Computed lattice parameter b and volume per atom for crystals of space group P2/m that contain nitrogen

We ran PET-OMat-S+D3(BJ) in UPET 0.3.1 on 12 crystals of space group P2/m that contain nitrogen. What came out is the lattice parameter b and volume per atom you see in the table.

| crystal | b (Å) | volume per atom (Å³) |
|---|---|---|
| ScAlIn2N4 | 3.18 | 11.3 |
| Sc3InN4 | 3.20 | 11.6 |
| Sc7InN8 | 3.19 | 11.4 |
| YSc2InN4 | 3.28 | 12.4 |
| Sc3AlIn2N6 | 3.16 | 11.2 |
| YAl2InN4 | 3.14 | 10.8 |
| Y2ScAlN4 | 3.24 | 12.1 |
| YScAlInN4 | 3.23 | 11.6 |
| Sc2AlIn3N6 | 3.20 | 11.5 |
| AlIn5N6 | 3.23 | 12.0 |
| Y3Sc2InN6 | 3.34 | 13.1 |
| Sc5AlN6 | 3.12 | 10.8 |

For the lattice parameter b, the two ends are Y3Sc2InN6 at 3.34 Å and Sc5AlN6 at 3.12 Å. Now compare the volume per atom with the lattice parameter b. A larger volume per atom mostly comes with a larger lattice parameter b. Average the lattice parameter b over the 8 crystals that contain aluminium. You get 3.19 Å. Over the rest, 3.25 Å.